**Crystals that contain iron and their mean nearest-neighbour distance and maximum atomic spin moment**

The table lists the mean nearest-neighbour distance and maximum atomic spin moment of 9 crystals that contain iron. All values were calculated with PBE in VASP.

\begin{tabular}{lrrr}
\hline
crystal & structure & mean nearest-neighbour distance (Å) & max. spin moment of an atom (μB) \\
\hline
La2FeBiO6 & P-6m2 & 2.186 & 3.44 \\
FeNi2Rh & Pmm2 & 2.528 & 2.95 \\
Fe2CoPd & R3m & 2.506 & 2.82 \\
Fe3Co2Ni & P-3m1 & 2.454 & 2.76 \\
Fe2Co3Ni3 & P4mm & 2.490 & 2.74 \\
ScFe2CuS4 & P4/mmm & 2.374 & 2.02 \\
NaFeAs & P4/nmm & 2.596 & 1.82 \\
V2FeRu & P4/mmm & 2.532 & 1.47 \\
FeGe & P2\_13 & 2.369 & 1.16 \\
\hline
\end{tabular}

The largest mean nearest-neighbour distance in the table belongs to NaFeAs, at 2.596 Å. The smallest belongs to La2FeBiO6, at 2.186 Å. For these crystals, knowing the maximum atomic spin moment does not help to guess the mean nearest-neighbour distance.